### Data on crystals that contain aluminium: longitudinal speed of sound, shear modulus and minimum direct gap

The values in this table are calculated longitudinal speed of sound, shear modulus and minimum direct gap for 16 crystals that contain aluminium, obtained with LDA as implemented in CP2K 2026.2.

```
crystal	structure	longitudinal speed of sound (km/s)	shear modulus (GPa)	minimum direct gap (eV)
ScAl3N4	P-43m	9.361	83.6	3.67
AlGa2P3	I-4m2	6.670	53.7	1.64
Al2AsP	P3m1	6.683	44.4	1.94
Al2InSb3	Imm2	4.308	28.8	0.96
ScAlAs2	P3m1	4.766	14.2	1.59
Al3GaO6	R3	9.575	144.0	5.04
AlP	wurtzite	7.955	47.7	2.37
AlInS3	P6_3/mmc	5.850	34.6	1.12
GaAlSb2	Pmn2_1	4.458	32.8	0.48
Sc2AlInN4	P2/m	8.507	136.7	1.42
AlIn2As3	P3m1	4.539	32.0	0.18
ScAlN2	P-4m2	8.595	60.5	2.81
AlIn2AsP2	P3m1	5.126	35.8	0.62
Al2GaInS6	R3	6.305	44.8	1.75
Al2GaIn3P6	P3m1	5.731	40.7	0.75
ScAlIn2O6	P-6m2	7.164	75.7	2.53
```

- Of all entries, Al3GaO6 has the highest longitudinal speed of sound (9.575 km/s) and Al2InSb3 the lowest (4.308 km/s).
- Where the longitudinal speed of sound is higher, the shear modulus is mostly higher too.
- ScAlAs2 and GaAlSb2 go against this tendency. The longitudinal speed of sound of ScAlAs2 is higher (4.766 km/s against 4.458 km/s), yet its shear modulus is lower: 14.2 GPa against 32.8 GPa.